## Calculated net spin moments per atom for crystals of three elements

For 14 crystals of three elements, net spin moments per atom were calculated with PBE, using ABINIT. The table gives the results. All crystals were relaxed with PBEsol first. No calculation went into the mean atomic mass. It is taken from the formula.

| crystal | structure | mean atomic mass (u) | net moment per atom (μB) |
|---|---|---|---|
| CrFeTe2 | P-3m1 | 90.76 | 0.000 |
| LuVHg | I4mm | 142.17 | 0.000 |
| YMn2Sb2 | P-3m1 | 88.46 | 0.000 |
| Ti3VO6 | Pm | 29.05 | 0.021 |
| Al2CoRh | P4/mmm | 53.95 | 0.052 |
| Hf2MoC3 | P6_3mc | 81.49 | 0.075 |
| HfMnB | P-62m | 81.41 | 0.486 |
| ZnCrTe2 | R-3m | 93.14 | 0.865 |
| MnInBr3 | R3m | 81.89 | 1.000 |
| MnInF3 | R3m | 45.35 | 1.000 |
| MnInCl3 | R3m | 55.22 | 1.000 |
| MnFeTe2 | P-3m1 | 91.50 | 1.195 |
| FeCoPd | P3m1 | 73.73 | 1.574 |
| FeCoNi | P3m1 | 57.82 | 1.575 |

Averaged over the 4 crystals that contain iron, the net spin moment per atom comes to 1.086 μB. Over the others it comes to 0.450 μB. Across these crystals, mean atomic mass does not follow net spin moment per atom in any clear way.